Computed minimum direct gaps for crystals that contain selenium

For 10 crystals that contain selenium, the minimum direct gaps were calculated with rev-vdW-DF2, using Quantum ESPRESSO 7.5. The results are given in the following table. Values of the mean atomic mass were taken from the chemical formula and did not come from the calculations.

```
crystal        structure  minimum direct gap (eV)  mean atomic mass (u)
BeSe           NiAs type                      2.5                 43.99
ZnSe              P4/nmm                      1.5                 72.18
W2SeS3              P2/m                      1.4                 90.47
Hf2PtSe4S2          P3m1                      1.0                103.56
Mo4Te5Se3             Pm                      0.8                104.89
Ti2Tl2AsPSe10         Cm                      0.7                 87.51
CdSe4S            Pmn2_1                      0.5                 76.73
W3Te4Se2            P3m1                      0.4                135.54
ZrHf2Se6            C2/m                      0.4                102.45
ZnHgSe2            P-3m1                      0.2                105.98
```

- The minimum direct gap ranged from 0.2 eV for ZnHgSe2 to 2.5 eV for BeSe.
- The minimum direct gap and the mean atomic mass tended to move in opposite directions: where the minimum direct gap was larger, the mean atomic mass was usually lower.
- An exception to this tendency was Hf2PtSe4S2: its minimum direct gap was larger than that of CdSe4S (1.0 eV against 0.5 eV), yet its mean atomic mass was higher (103.56 u against 76.73 u).